## Point defects in crystals that contain silicon: change in volume per atom and substitution energy

Listed: change in volume per atom and substitution energy of 17 point defects in crystals that contain silicon. All values were calculated with PBE in VASP.

| crystal | crystal structure | defect | change in volume (%) | substitution energy (eV) |
|---|---|---|---|---|
| Si6SnC | R3m | Al-doped, cell of 32 atoms | 4.3 | −1.679 |
| WMo3Si4Ge4 | P4mm | Bi-doped, cell of 24 atoms | 4.2 | 3.331 |
| CoNi2RuSi8 | P2/m | Zn-doped, cell of 24 atoms | 3.0 | 2.443 |
| SiC | Cm | N-doped, cell of 30 atoms | 2.5 | −1.096 |
| Si3Ge3N8 | P31c | Al-doped, cell of 28 atoms | 1.8 | 1.350 |
| CoNiSi4 | R-3m | Mn-doped, cell of 24 atoms | 0.7 | 1.059 |
| Cu2HgSiSe4 | I-4 | Ga-doped, cell of 32 atoms | 0.6 | −0.424 |
| CoSi | P2_13 | Mn-doped, cell of 32 atoms | 0.5 | 0.571 |
| Si3N4 | P6_3/m | O-doped, cell of 42 atoms | 0.5 | 1.134 |
| TiSi2 | Fddd | Al-doped, +1% biaxial strain in the (001) plane, cell of 36 atoms | 0.4 | 0.398 |
| Zn3Si2GeN6 | P31m | Al-doped, cell of 36 atoms | 0.2 | −0.652 |
| V6SiAs | Pm-3 | Ge-doped, cell of 32 atoms | 0.2 | 0.520 |
| SiO2 | I-4 | Ge-doped, cell of 36 atoms | 0.1 | 3.720 |
| Si3Ge | R3m | Ga-doped, cell of 28 atoms | 0.1 | 0.600 |
| MnSiO4 | Cmmm | Al-doped, cell of 36 atoms | −0.4 | −2.247 |
| HfPtSi | Pnma | Ni-doped, cell of 24 atoms | −1.1 | 0.634 |
| Si3Sn | P-4m2 | As-doped, cell of 32 atoms | −1.7 | 0.254 |

The substitution energy of Ge-doped SiO2, 3.720 eV, is the highest substitution energy in the table. At the other end stands Al-doped MnSiO4 with −2.247 eV. Sorting by the change in volume per atom gives no clear ordering of the substitution energy. Neutral defects are assumed throughout. The energies are referred to exchange of atoms with the pure elements.